The table lists the elastic constant C12, elastic constant C44, volume per atom and elastic constant C11 of 7 crystals of two elements, calculated with r2SCAN in GPAW 26.7.0.

| crystal | structure | C12 (GPa) | C44 (GPa) | volume per atom (Å³) | C11 (GPa) |
|---|---|---|---|---|---|
| NbS | I4_1md | 134.93 | 100.66 | 15.6 | 333.2 |
| WGe | WC type | 125.12 | 198.97 | 15.9 | 284.2 |
| CuAu3 | Cu3Au type | 142.92 | 41.01 | 16.4 | 181.0 |
| TaGe | rock salt | 49.98 | 38.07 | 17.9 | 390.1 |
| Na3Sb | P6_3/mmc | 15.50 | 9.36 | 29.1 | 46.1 |
| Ca2Ge | antifluorite | 13.73 | 21.85 | 30.9 | 87.6 |
| Na2Se | Pn-3m | 15.33 | 3.26 | 40.7 | 12.0 |

Of all entries, Na2Se has the largest volume per atom (40.7 Å³) and NbS the smallest (15.6 Å³). In most cases, the crystals with the larger volume per atom have the lower elastic constant C44. One exception is WGe. Its volume per atom is larger than that of NbS, 15.9 Å³ against 15.6 Å³, but its elastic constant C44 is higher, 198.97 GPa against 100.66 GPa. NbS and WGe have nearly the same volume per atom, 15.6 Å³ and 15.9 Å³, but clearly different elastic constants C44, 100.66 GPa and 198.97 GPa.